Calculated density and mean nearest-neighbour distance for crystals of three elements

We use UPET to calculate, with PET-MAD-S 1.6, the density and mean nearest-neighbour distance of 11 crystals of three elements. The table collects the results. The mean atomic mass does not come from the calculations. It follows from the formula.

```
crystal,structure,density (g/cm³),mean atomic mass (u),mean nearest-neighbour distance (Å)
Cd2Hg5Te7,R3m,7.097,151.5,2.8411
Cd5Te4Se,R3m,5.638,115.1,2.7820
RbNa2S3,Amm2,2.349,37.9,2.5605
AlAgSe2,Pm,5.352,73.2,2.5252
Ga5Sb2As3,Cm,5.398,81.7,2.4974
Ga2InAs3,Imm2,5.388,79.8,2.4828
LiSbS2,R3m,3.209,48.2,2.4292
WMoN2,C2/m,12.787,77.0,2.1688
Al8Si3C3,Cm,2.527,24.0,2.1402
Sn3PbO8,Cmmm,7.612,57.6,2.0721
Al2InN3,Imm2,4.893,35.1,1.9299
```

The density is highest for WMoN2 and lowest for RbNa2S3: 12.787 g/cm³ against 2.349 g/cm³. Crystals with a higher density mostly have a higher mean atomic mass as well. Compare WMoN2 and Cd5Te4Se. The density of WMoN2 is higher, 12.787 g/cm³ against 5.638 g/cm³, but its mean atomic mass is lower: 77.0 u against 115.1 u. Why is Cd5Te4Se less dense than WMoN2 although its atoms are heavier? Density equals mean atomic mass over volume per atom, and the volume per atom of Cd5Te4Se is 33.915 Å³, against 9.993 Å³ for WMoN2. That larger volume more than makes up for the heavier atoms.